For this report, the formation energy and band gap of 13 crystals of space group P1 were calculated with PBEsol using VASP, and the results are collected in the following table. The column for mean atomic mass follows from the formula alone and is therefore not a calculated result. The band gaps from PBEsol are usually smaller than the measured band gaps.

| crystal | mean atomic mass (u) | formation energy (eV/atom) | band gap (eV) |
|---|---|---|---|
| MgHf2CdFe4Re4 | 121.8 | -0.0552 | 0.000 |
| Pt3Te2Se2S2 | 118.1 | -0.3867 | 0.000 |
| Ni4Bi3AsP4 | 88.4 | -0.1711 | 0.000 |
| Ga2HgS4 | 66.9 | -0.5403 | 1.052 |
| Ni4BiAs3P4 | 66.0 | -0.2762 | 0.000 |
| Fe4Sb3AsS4 | 66.0 | -0.5116 | 0.514 |
| Al3Ga5Te2Se2S4 | 60.7 | -0.5111 | 1.266 |
| Al3GaTeSeS2 | 52.7 | -0.5563 | 1.534 |
| ZnGa2S4 | 47.6 | -0.7365 | 1.707 |
| TaNb3O10 | 44.3 | -2.8001 | 2.685 |
| TaNb5O15 | 42.2 | -2.7533 | 2.663 |
| Li6Sb2SeS5 | 37.5 | -0.9243 | 1.942 |
| Cs4H4SeS3O16 | 34.5 | -1.5661 | 4.086 |

- Among the 3 crystals that contain oxygen, the band gap averages 3.145 eV, whereas the other crystals average 0.801 eV.
- In most cases, the crystals with a larger band gap are the ones whose formation energy is lower, so the two properties tend to change in opposite directions.
- An example that breaks the trend is Al3Ga5Te2Se2S4, whose band gap of 1.266 eV is larger than the 1.052 eV of Ga2HgS4, but whose formation energy of -0.5111 eV/atom is higher than the -0.5403 eV/atom of Ga2HgS4.